**Fluorine interstitials in crystals that contain oxygen: maximum atomic spin moment and gap between filled and empty levels**

Using GPAW with PBE, we obtained the maximum atomic spin moment and gap between filled and empty levels of 6 fluorine interstitials in crystals that contain oxygen, listed in the table below. Before these calculations, all structures were relaxed with a different method, PBEsol.

| crystal | crystal structure | defect | max. spin moment of an atom (μB) | gap between filled and empty levels (eV) |
|---|---|---|---|---|
| Li8TiO6 | P6_3cm | F interstitial, cell of 31 atoms | 0.31 | 1.23 |
| GeO2 | P4_12_12 | F interstitial, cell of 25 atoms | 0.37 | 0.72 |
| HfTiO4 | P2_1/m | F interstitial, cell of 25 atoms | 0.12 | 0.00 |
| LiAlO2 | R-3m | F interstitial, −0.75% biaxial strain in the (0001) plane, cell of 29 atoms | 0.32 | 1.27 |
| ZrHfTiGeO8 | I-4 | F interstitial, cell of 25 atoms | 0.15 | 0.13 |
| SiGeO4 | Cmmm | F interstitial, cell of 25 atoms | 0.41 | 1.27 |

No crystal in the table exceeds the maximum atomic spin moment of the F interstitial in SiGeO4, and none falls below that of the F interstitial in HfTiO4. In most pairs of crystals, the one with the larger gap between filled and empty levels also has the larger maximum atomic spin moment. An exception appears between the F interstitial in Li8TiO6 (gap between filled and empty levels 1.23 eV, maximum atomic spin moment 0.31 μB) and the F interstitial in GeO2 (gap between filled and empty levels 0.72 eV, maximum atomic spin moment 0.37 μB). The gap between filled and empty levels is larger for the F interstitial in Li8TiO6, but its maximum atomic spin moment is smaller. The 3 crystals that contain titanium have a mean maximum atomic spin moment of 0.19 μB, the others one of 0.37 μB.